# Mean nearest-neighbour distance, energy above the bulk and ionisation energy of sheets that contain sulfur

Each row gives mean nearest-neighbour distance, energy above the bulk and ionisation energy for one of 8 sheets that contain sulfur. The numbers were calculated with optB88-vdW, using CP2K 2026.2.

<table>
<tr><th>crystal</th><th>form</th><th>mean nearest-neighbour distance (Å)</th><th>energy above the bulk (J/m²)</th><th>ionisation energy (eV)</th></tr>
<tr><td>Hf2SnS6</td><td>single layer</td><td>2.5319</td><td>0.373</td><td>6.960</td></tr>
<tr><td>HfSeS</td><td>single layer</td><td>2.5867</td><td>0.408</td><td>6.094</td></tr>
<tr><td>HfS2</td><td>4 layers</td><td>2.5489</td><td>0.408</td><td>6.711</td></tr>
<tr><td>Sb2S3</td><td>2 layers</td><td>2.7636</td><td>0.416</td><td>6.171</td></tr>
<tr><td>ZrSnS4</td><td>2 layers</td><td>2.5788</td><td>0.424</td><td>6.814</td></tr>
<tr><td>WS2</td><td>2 layers</td><td>2.4269</td><td>0.462</td><td>5.523</td></tr>
<tr><td>MoS2</td><td>3 layers</td><td>2.4326</td><td>0.465</td><td>5.613</td></tr>
<tr><td>SrBiS2F</td><td>2 layers</td><td>2.5809</td><td>0.602</td><td>5.456</td></tr>
</table>

The mean nearest-neighbour distance ranges from 2.4269 Å for WS2 to 2.7636 Å for Sb2S3. The table shows no clear link between energy above the bulk and mean nearest-neighbour distance.